# Crystals that contain tellurium: band gaps

The following table gives calculated band gaps for 10 crystals that contain tellurium. The calculations used r2SCAN+rVV10 and were carried out with VASP 6.6.1. Prior to these calculations, all structures had been relaxed using PBE. Mean atomic masses are included for reference. They follow from the formula of each crystal.

| crystal | structure | mean atomic mass (u) | band gap (eV) |
|---|---|---|---|
| GaW4Te8 | F-43m | 140.5 | 0.00 |
| RhTe2 | CdI2 type | 119.4 | 0.00 |
| Au6TeSCl2 | C2 | 141.2 | 0.00 |
| W4BTe | I-4m2 | 145.6 | 0.00 |
| HgCdTe2 | P-4m2 | 142.1 | 0.17 |
| MoTe2O9 | Cmmm | 41.3 | 0.56 |
| Mn2TeSe | P3m1 | 79.1 | 0.61 |
| AlAgTe2 | I-42d | 97.5 | 1.51 |
| MgZnTe2 | P3m1 | 86.2 | 1.90 |
| Ca2HfTeO6 | C2/m | 48.2 | 2.39 |

As a tendency, the mean atomic mass is lower for crystals whose band gap is larger. The tendency does not hold for MgZnTe2 and MoTe2O9. Although the band gap of MgZnTe2 is larger (1.90 eV compared with 0.56 eV), its mean atomic mass, 86.2 u, is higher than that of MoTe2O9, 41.3 u.